**Computed effective hole mass and effective electron mass for a set of crystals that contain aluminium**

The table below lists the effective hole mass and effective electron mass of 9 crystals that contain aluminium. All values were calculated with PBEsol using VASP.

| crystal | structure | hole mass (mₑ) | electron mass (mₑ) |
|---|---|---|---|
| AlInO3 | R-3 | 2.03 | 0.269 |
| Zn3AlInO6 | R3m | 1.05 | 0.231 |
| Al5GaN6 | P-6m2 | 0.52 | 0.332 |
| Al3Ga2In3N8 | Pm | 0.45 | 0.168 |
| AlGa4N5 | R3m | 0.45 | 0.186 |
| Al3CuAs2Te2 | P-4m2 | 0.26 | 0.379 |
| AlGaCu2Se4 | P222_1 | 0.20 | 0.073 |
| AlGa4InAs3P3 | P1 | 0.14 | 0.085 |
| Al2Ga5InAs8 | Pm | 0.11 | 0.043 |

Among the crystals in the table, AlInO3 has the largest effective hole mass (2.03 mₑ), and Al2Ga5InAs8 has the smallest effective hole mass (0.11 mₑ). Crystals with a larger effective hole mass tend to have a larger effective electron mass as well.

Zn3AlInO6 and Al3CuAs2Te2 are one example that goes against this tendency. Zn3AlInO6 has the larger effective hole mass (1.05 mₑ against 0.26 mₑ), but its effective electron mass is smaller: 0.231 mₑ against 0.379 mₑ. The 6 crystals that contain gallium have a mean effective hole mass of 0.31 mₑ, while the others average 1.11 mₑ.